Crystals that contain iron compared by maximum atomic spin moment and density of states near the Fermi level

I run PBE calculations in CP2K for 20 crystals that contain iron, and the table shows the resulting maximum atomic spin moment and density of states near the Fermi level. These values use structures that I first relax with PBEsol.

```
crystal      structure  max. spin moment of an atom (μB)  DOS within 0.2 eV of the Fermi level (states/eV per atom)
Fe3Ni       Cu3Au type                             2.176                                                      1.272
FeNi7             C2/m                             2.937                                                      1.191
Mn2FeNi4Pt        Pmm2                             3.476                                                      1.034
Fe3Ni2            C2/m                             2.512                                                      0.974
GaFe3            Fm-3m                             2.333                                                      0.947
YScFe4           F-43m                             1.819                                                      0.863
Fe2Co2NiPt        Amm2                             2.894                                                      0.810
VFeRu2         Heusler                             3.043                                                      0.792
AlFe3Co2        P4/mmm                             2.734                                                      0.767
Ti4FeCuIr2        R-3m                             1.472                                                      0.699
FeNi2Si        Heusler                             2.828                                                      0.684
Fe5Co3Pt2       P4/mmm                             3.143                                                      0.671
LiFeAs          P4/nmm                             0.000                                                      0.627
Fe6CoPt         P4/mmm                             2.823                                                      0.540
Fe3PtB4           Imm2                             1.450                                                      0.537
FeRu2Sn        Heusler                             3.152                                                      0.533
SrFeTeO           Cmcm                             2.971                                                      0.467
SrZrFe2O6          R32                             3.094                                                      0.455
LaFe2PbO6          R32                             2.975                                                      0.338
La2AlFeO6       P4/mmm                             2.334                                                      0.257
```

The density of states near the Fermi level ranges from 0.257 states/eV per atom for La2AlFeO6 up to 1.272 states/eV per atom for Fe3Ni. In this table, the density of states near the Fermi level does not follow the maximum atomic spin moment in any clear way. Compare FeNi7 and LaFe2PbO6. Their maximum atomic spin moment is nearly equal, 2.937 μB against 2.975 μB, yet the density of states near the Fermi level is 1.191 states/eV per atom for the one and 0.338 states/eV per atom for the other.